**Computed density of states near the Fermi level and defect formation energy for a set of titanium vacancies**

Listed below are 18 titanium vacancies together with their density of states near the Fermi level and defect formation energy. Each value comes from a calculation with PBE in VASP.

```
crystal     crystal structure                                              defect  DOS within 0.4 eV of the Fermi level (states/eV per atom)  defect formation energy (eV)
Ba3Ti2TaO9             P4/mmm                        Ti vacancy, cell of 29 atoms                                                      0.336                          9.17
TiBeB                   P-6m2                        Ti vacancy, cell of 23 atoms                                                      0.488                          5.60
Ti2AlC               P6_3/mmc                        Ti vacancy, cell of 31 atoms                                                      0.549                          5.55
Ti3CN2                  P-3m1  Ti vacancy (next to 3 C and 3 N), cell of 23 atoms                                                      0.254                          5.29
TiNb3Al2C2               P3m1                        Ti vacancy, cell of 31 atoms                                                      0.386                          4.81
TiTaWC3                  Amm2          Ti vacancy (site 1 of 2), cell of 23 atoms                                                      0.295                          4.71
Ti4InSbC2               P-6m2          Ti vacancy (site 2 of 2), cell of 31 atoms                                                      0.552                          4.43
Hf2Ti2CN3                Pmm2  Ti vacancy (next to 2 C and 4 N), cell of 31 atoms                                                      0.309                          4.34
Ti6Si2B                 P-62m         Ti vacancy (14-fold site), cell of 26 atoms                                                      0.902                          3.72
TiW2                     Cmmm                        Ti vacancy, cell of 35 atoms                                                      0.951                          3.43
Zr2HfTiN2                Amm2                        Ti vacancy, cell of 23 atoms                                                      0.600                          3.37
Zr2TiN3                 P-3m1                        Ti vacancy, cell of 23 atoms                                                      0.322                          3.31
HfTiSi2                P2_1/m                        Ti vacancy, cell of 31 atoms                                                      0.443                          3.23
TiO                     P-62m          Ti vacancy (3-fold site), cell of 35 atoms                                                      0.286                          2.88
TiCu                   P4/nmm                        Ti vacancy, cell of 31 atoms                                                      0.734                          2.79
TiAl2                    Cmmm                        Ti vacancy, cell of 35 atoms                                                      0.521                          2.07
Hf3TiN4                 Pm-3m                        Ti vacancy, cell of 31 atoms                                                      0.358                          1.69
TiZnGa2                P4/mmm                        Ti vacancy, cell of 31 atoms                                                      0.374                          1.55
```

The defect formation energy does not follow the density of states near the Fermi level in any clear way across this set. Defect energies are for neutral defects, with atoms exchanged with the pure elements.